Calculations with r2SCAN+rVV10 in the unnamed plane-wave code were made for 7 crystals of space group C2/m that contain chlorine, and the mean nearest-neighbour distance and density obtained from them are listed below. The mean atomic mass was derived from the formula of each crystal rather than from the calculations.

```
crystal,mean nearest-neighbour distance (Å),mean atomic mass (u),density (g/cm³)
Sr2SiN2Cl2,2.25,43.18,3.2
Ba2SiN2Cl2,2.36,57.38,3.7
CoCl2,2.43,43.28,3.5
VCl2,2.47,40.61,3.2
CaMg3Cl8,2.53,33.05,2.3
CaMgCl4,2.55,34.36,2.3
Ca3MgCl8,2.61,35.68,2.3
```

Crystals with a higher density tended to have a smaller mean nearest-neighbour distance. This did not hold for CoCl2 and Sr2SiN2Cl2. The density of CoCl2 was higher (3.5 g/cm³ against 3.2 g/cm³), while its mean nearest-neighbour distance was larger (2.43 Å against 2.25 Å). The values of the mean nearest-neighbour distance spanned the range between Sr2SiN2Cl2, with 2.25 Å, and Ca3MgCl8, with 2.61 Å.